## Densities of states near the Fermi level in a set of crystals of two elements

Using SIESTA with PBEsol, we calculated the densities of states near the Fermi level for 9 crystals of two elements. The table shows what came out. All structures used here had first been relaxed with PBE. The mean atomic mass simply follows from each formula and does not come from the calculations.

```
crystal             DOS within 0.2 eV of the Fermi level (states/eV per atom)  mean atomic mass (u)
V2O5 (I4/mmm)                                                            0.31                  26.0
TaNi3 (Pmmn)                                                             0.64                  89.3
TiSi (Pnma)                                                              0.31                  38.0
NbN (WC type)                                                            0.12                  53.5
Al3Cu2 (R-3m)                                                            0.33                  41.6
Fe3Co2 (R-3m)                                                            1.08                  57.1
MnPd3 (Cu3Au type)                                                       0.95                  93.5
La2Sb (I4/mmm)                                                           1.36                 133.2
TiGe2 (Fddd)                                                             0.37                  64.4
```

Crystals with a higher density of states near the Fermi level mostly have a higher mean atomic mass as well. Fe3Co2 and TaNi3 go against this. Although Fe3Co2 has the higher density of states near the Fermi level of the two, 1.08 states/eV per atom against 0.64 states/eV per atom, its mean atomic mass is lower, 57.1 u against 89.3 u. The highest density of states near the Fermi level belongs to La2Sb (1.36 states/eV per atom). The lowest density of states near the Fermi level belongs to NbN (0.12 states/eV per atom).